Below we give the maximum lasting d-shell moment and maximum instantaneous d-shell moment for 10 crystals of three elements, as calculated with PBEsol+DMFT in w2dynamics 1.1.5 on the bands of Quantum ESPRESSO 7.5. We relax all crystal structures with r2SCAN before these calculations. The calculations assume a paramagnet at 600 K.

```
crystal,max. lasting moment of a d shell (μB),max. instantaneous moment of a d shell (μB)
Mg2VO3 (Immm),2.91,2.982
MnWB4 (P2_1/m),0.86,2.175
TiNi4Ge3 (Im-3m),0.28,1.626
Ti3SnC (Pm-3m),0.25,1.629
Ti3AlN (Pm-3m),0.20,1.607
Ru2WMo (P4/mmm),0.14,1.769
NbAl3Mo4 (P4/mmm),0.11,1.765
NbRuGe (P-6m2),0.05,1.732
Pd4SiGe (P4/mmm),0.02,0.756
SrPd2Ge2 (I4/mmm),0.00,0.708
```

A larger maximum instantaneous d-shell moment mostly goes with a larger maximum lasting d-shell moment in this set. Ru2WMo and TiNi4Ge3 illustrate a departure: the maximum instantaneous d-shell moment is 1.769 μB for Ru2WMo and 1.626 μB for TiNi4Ge3, but the maximum lasting d-shell moment of Ru2WMo (0.14 μB) is smaller than that of TiNi4Ge3 (0.28 μB).